**Density, band gap and mean nearest-neighbour distance for a set of crystals that contain oxygen**

For this exercise we computed the density, band gap and mean nearest-neighbour distance of 6 crystals that contain oxygen with PBE, using GPAW, and collected the results in the following table.

```
crystal,structure,density (g/cm³),band gap (eV),mean nearest-neighbour distance (Å)
ZrHfS2O2,Cmmm,5.88,0.000,2.26
KSrLaWO6,F-43m,5.69,2.548,2.20
Zr3N2O3,Cmc2_1,5.03,2.803,2.08
CsOs2O6,Fd-3m,7.58,0.000,2.06
BAsO4,I-4,3.45,4.292,1.52
MgCO3,R-3c,2.90,5.018,1.46
```

As for the density, the two ends of the range are marked by CsOs2O6 with 7.58 g/cm³ and by MgCO3 with 2.90 g/cm³. Crystals with a larger band gap tend to have a lower density.